**Computed values: density and mean nearest-neighbour distance of crystals that contain iron**

The table covers 13 crystals that contain iron. Its columns give the density and mean nearest-neighbour distance, computed with PBEsol in VASP 6.6.1. The mean atomic mass is not a calculated result. It follows directly from the formula.

```
crystal,mean atomic mass (u),density (g/cm³),mean nearest-neighbour distance (Å)
SrZrFe2O6 (R32),38.65,6.033,1.9873
FeSbSe3 (R3c),82.90,6.227,2.4823
LaFeGe3 (I4mm),82.53,7.496,2.4532
Mn2FePt3 (Pmmm),125.16,14.885,2.6670
Fe5Co2NiPt2 (P2/m),84.59,11.747,2.4610
SrFe2P4O14 (P-1),26.06,3.521,1.6174
MgFe4NiO8 (F-43m),31.03,5.513,1.9149
ZnCr4FeS8 (F-43m),41.83,4.070,2.3114
Hf3Fe3Ge2Pb (P-62m),117.27,12.315,2.5346
CaNd2FeO6 (R-3),48.04,6.452,2.0107
Fe5Ni3 (C222),56.91,8.653,2.4497
MnFePt6 (I4/mmm),160.16,18.478,2.7285
LaFeAsO (P4/nmm),71.42,7.110,2.3254
```

The density ranges from 3.521 g/cm³ for SrFe2P4O14 to 18.478 g/cm³ for MnFePt6. On the whole, a crystal with a higher density also has a higher mean atomic mass. This is a tendency, not a law.

Compare Fe5Ni3 and FeSbSe3. Fe5Ni3 has the higher density, 8.653 g/cm³ against 6.227 g/cm³. But its mean atomic mass, 56.91 u, is lower than the 82.90 u of FeSbSe3. FeSbSe3 has the heavier atoms, yet it is the less dense of the two. The reason is space. Its volume per atom is 22.11 Å³, against 10.92 Å³ for Fe5Ni3. Density is mean atomic mass over volume per atom, so this settles it.